This table holds calculated volume per atom, density and density of states near the Fermi level for 8 crystals that contain copper. The method is vdW-DF-cx, and the program is SIESTA.

| crystal | structure | volume per atom (Å³) | density (g/cm³) | DOS within 0.2 eV of the Fermi level (states/eV per atom) |
|---|---|---|---|---|
| CuIr | R-3m | 13.04 | 16.3 | 1.2 |
| CuPd | CsCl type | 13.12 | 10.8 | 0.9 |
| Cu2Rh | P-3m1 | 12.38 | 10.3 | 0.8 |
| CuSe | P4/nmm | 18.73 | 6.3 | 0.7 |
| AlCuNCl | R3m | 15.63 | 3.7 | 0.5 |
| Zn2NiCu | Pmmm | 11.98 | 8.8 | 0.4 |
| CuAg5Sn2 | Pmm2 | 17.77 | 9.8 | 0.3 |
| CaCuSb | P6_3/mmc | 22.73 | 5.5 | 0.1 |

Of all entries, CuIr has the highest density (16.3 g/cm³) and AlCuNCl the lowest (3.7 g/cm³). By and large, the crystals with the higher density are also those with the higher density of states near the Fermi level. Compare CuAg5Sn2 with CuSe. With 9.8 g/cm³, CuAg5Sn2 has the higher density (against 6.3 g/cm³), yet its density of states near the Fermi level of 0.3 states/eV per atom is lower than the 0.7 states/eV per atom of CuSe.